**Table of electron affinity and band gap for films with (100) faces that contain sulfur**

Here you find 14 films with (100) faces that contain sulfur with their electron affinity and band gap, each calculated with r2SCAN in the unnamed plane-wave code.

| crystal | crystal structure | film | electron affinity (eV) | band gap (eV) |
|---|---|---|---|---|
| CaSO4(100) | Cmcm | 7.0 Å | 1.3 | 6.5 |
| ThSO(100) | P4/nmm | 9.8 Å | 2.8 | 2.3 |
| Zn4TeSe2S(100) | I-42m | 5.7 Å | 3.6 | 2.5 |
| Cd5Se4S(100) | Imm2 | 4.3 Å | 3.7 | 2.3 |
| GaAg2BS4(100) | I-4 | 5.5 Å | 3.7 | 1.9 |
| Mg2InCuS4(100) | I-42m | 8.4 Å | 3.8 | 1.4 |
| AlCu2BS4(100) | I-4 | 7.6 Å | 4.2 | 1.5 |
| Cd6TeS5(100) | C2 | 12.6 Å | 4.3 | 1.7 |
| Ag2GeTeS2(100) | Imm2 | 8.3 Å | 4.3 | 1.3 |
| Ag3AsS4(100) | Pmn2_1 | 15.5 Å | 4.6 | 1.3 |
| AlAgHg2S4(100) | I-42m | 8.6 Å | 4.7 | 1.8 |
| CuSbS2(100) | Pnma | 6.0 Å | 4.8 | 0.3 |
| CdAg2SiS4(100) | I-42m | 8.3 Å | 5.5 | 0.5 |
| HgSO4(100) | Pmn2_1 | 16.4 Å | 5.9 | 1.9 |

- You can see a tendency for the band gap to be smaller where the electron affinity is larger.
- HgSO4(100) and Ag2GeTeS2(100) go against the tendency. The electron affinity of HgSO4(100) is larger (5.9 eV, compared with 4.3 eV), and still its band gap is larger: 1.9 eV compared with 1.3 eV.
- HgSO4(100) has the largest electron affinity in the table, 5.9 eV, and CaSO4(100) has the smallest, 1.3 eV.